Crystals that contain tin: mean nearest-neighbour distance, minimum direct gap and effective electron mass

We use VASP 6.6.1 to calculate, with rev-vdW-DF2, the mean nearest-neighbour distance, minimum direct gap and effective electron mass of 8 crystals that contain tin. The table collects the results.

```
crystal,structure,mean nearest-neighbour distance (Å),minimum direct gap (eV),electron mass (mₑ)
Sn3SO6,P2_1/m,1.8444,2.39,0.9
Sn3SeO6,P-1,1.9381,1.82,0.7
MgGe2Sn3O6,P4mm,2.1235,1.98,0.5
TaSn2SbO6,Amm2,2.0460,1.31,0.4
NbSn2SbO6,Amm2,2.0364,1.31,0.4
SiSnP2,R3m,2.3395,1.24,0.3
MgSnS2,P-6m2,2.5086,0.47,0.2
ZnSnO2,Cmc2_1,2.0402,1.33,0.2
```

The mean nearest-neighbour distance ranges from 1.8444 Å for Sn3SO6 to 2.5086 Å for MgSnS2. On the whole, the crystals with the larger minimum direct gap have the smaller mean nearest-neighbour distance. Compare MgGe2Sn3O6 and NbSn2SbO6. The minimum direct gap of MgGe2Sn3O6 is larger, 1.98 eV against 1.31 eV, but its mean nearest-neighbour distance is larger: 2.1235 Å against 2.0364 Å. We cannot tell from such calculations whether every crystal here can be made. A few of them exist only on paper.